The table below collects the calculated formation energy and minimum direct gap of 9 crystals of space group Cmmm, obtained with PBE in Quantum ESPRESSO 7.5. The mean atomic mass in the table is not a result of the calculations but follows from the formula.

\begin{tabular}{lrrr}
\hline
crystal & mean atomic mass (u) & formation energy (eV/atom) & minimum direct gap (eV) \\
\hline
BaSr2Hf3O9 & 66.14 & -3.355 & 4.0 \\
LaTaO4 & 63.98 & -3.001 & 2.8 \\
TaNbO5 & 50.55 & -2.647 & 1.3 \\
BaSrZr2O6 & 50.34 & -3.276 & 3.4 \\
Ti2Sn3O10 & 40.79 & -2.124 & 1.7 \\
MgNb2O6 & 34.01 & -2.679 & 2.3 \\
Sc3GaN4 & 32.58 & -1.410 & 0.6 \\
HfSi3O8 & 32.56 & -2.674 & 3.5 \\
Si3SnO8 & 27.58 & -2.243 & 3.1 \\
\hline
\end{tabular}

Where the formation energy is higher, the minimum direct gap is usually smaller. For HfSi3O8, the formation energy of −2.674 eV/atom exceeds the −3.001 eV/atom of LaTaO4, yet its minimum direct gap is larger, 3.5 eV against 2.8 eV, contrary to the trend.

Of the crystals listed, Sc3GaN4 has the highest formation energy, −1.410 eV/atom, and BaSr2Hf3O9 the lowest, −3.355 eV/atom. Although TaNbO5 and HfSi3O8 are almost alike in formation energy, at −2.647 eV/atom and −2.674 eV/atom, their minimum direct gaps of 1.3 eV and 3.5 eV are clearly apart.